### Crystals that contain magnesium compared by transverse speed of sound, bulk modulus, mean nearest-neighbour distance and shear modulus

Below are 21 crystals that contain magnesium with their transverse speed of sound, bulk modulus, mean nearest-neighbour distance and shear modulus, all computed with SevenNet-0 using SevenNet.

| crystal | transverse speed of sound (km/s) | bulk modulus (GPa) | mean nearest-neighbour distance (Å) | shear modulus (GPa) |
|---|---|---|---|---|
| MgGeO3 (R-3) | 4.194 | 168.8 | 1.9193 | 83.78 |
| MgO (zinc blende) | 4.090 | 110.8 | 1.9999 | 45.46 |
| Mg3CoSi2O8 (Pmc2_1) | 3.951 | 113.2 | 1.7745 | 54.37 |
| Mg3N2O8 (P2_1/c) | 3.849 | 73.7 | 1.5302 | 39.04 |
| KMgF3 (cubic perovskite) | 3.796 | 68.9 | 2.1952 | 43.22 |
| Mg4HfTiO8 (P222_1) | 3.708 | 139.0 | 1.9933 | 63.91 |
| Mg3SeO2 (P-3m1) | 3.676 | 110.7 | 2.2988 | 52.77 |
| MgZnO2 (P3m1) | 3.275 | 123.7 | 1.9976 | 44.04 |
| MgHfZnSnO6 (R3) | 3.275 | 160.6 | 2.0386 | 73.26 |
| Mg3In2GeO8 (Cm) | 3.259 | 132.6 | 1.9709 | 52.21 |
| MgCuO3 (R-3) | 3.255 | 136.3 | 1.9524 | 47.82 |
| MgPbB4C4 (P2/m) | 3.214 | 141.6 | 1.7733 | 47.74 |
| SrCaMg2O8 (P-1) | 3.051 | 78.5 | 1.7479 | 33.14 |
| Mg3Se2S (I-4m2) | 2.517 | 48.3 | 2.5389 | 17.96 |
| Mg3GaN (Pm-3m) | 2.514 | 55.6 | 2.3527 | 20.03 |
| MgZnSe2 (P4/mmm) | 2.509 | 67.3 | 2.7254 | 31.87 |
| Mg3Cd3SeS5 (Pmm2) | 2.509 | 69.0 | 2.6513 | 28.34 |
| MgZnSeS (P3m1) | 2.436 | 53.9 | 2.4239 | 21.17 |
| MgNiCu (P3m1) | 2.410 | 105.5 | 2.5518 | 34.38 |
| MgPbSeS (R3m) | 2.066 | 59.0 | 2.7824 | 25.46 |
| CaMg3Te8 (R-3) | 1.136 | 35.6 | 2.8512 | 6.44 |

Of all entries, CaMg3Te8 reaches the largest mean nearest-neighbour distance, 2.8512 Å, while Mg3N2O8 has the smallest mean nearest-neighbour distance, 1.5302 Å. In this table, a higher transverse speed of sound usually comes with a smaller mean nearest-neighbour distance. Not every pair fits. Although the transverse speed of sound of MgO is higher than that of SrCaMg2O8 (4.090 km/s, 3.051 km/s), its mean nearest-neighbour distance, 1.9999 Å, is larger than the 1.7479 Å of SrCaMg2O8.